This table lists the refractive index, shear modulus, birefringence and static permittivity of 11 crystals that contain hafnium, as calculated with PBE in VASP 6.6.1.

| crystal | long-wavelength refractive index | shear modulus (GPa) | birefringence, extraordinary less ordinary index | static relative permittivity |
|---|---|---|---|---|
| ZrHfPb2O6 (R3m) | 2.41 | 56.53 | -0.05 | 51.3 |
| Ba2HfPbO6 (Fm-3m) | 2.28 | 76.31 | 0.00 | 45.3 |
| MgHf2ZnO6 (R3) | 2.09 | 83.75 | -0.02 | 24.3 |
| K2Li2HfTiN4 (I-42m) | 2.30 | 25.26 | -0.68 | 12.1 |
| HfGeO4 (P-42_1m) | 2.18 | 110.04 | 0.12 | 25.3 |
| Mg2HfGeO6 (R3) | 1.98 | 79.69 | 0.04 | 14.4 |
| Ba2ZrHfO6 (P4/mmm) | 2.18 | 97.27 | 0.00 | 57.9 |
| Mg4HfN4 (P-43m) | 2.36 | 74.64 | 0.00 | 11.0 |
| HfGeO4 (I-4m2) | 2.06 | 58.97 | 0.01 | 13.5 |
| Sr2HfSnO6 (P4/m) | 2.07 | 91.05 | 0.00 | 41.7 |
| ZrHfCd2O6 (R3) | 2.21 | 39.53 | -0.08 | 23.1 |

In most cases, the crystals whose birefringence is higher also have a higher shear modulus. One exception is HfGeO4 (I-4m2): its birefringence is higher than that of MgHf2ZnO6 (0.01 against -0.02), yet its shear modulus is lower (58.97 GPa against 83.75 GPa). Of all entries, HfGeO4 (P-42_1m) has the highest shear modulus, at 110.04 GPa, and K2Li2HfTiN4 the lowest, at 25.26 GPa.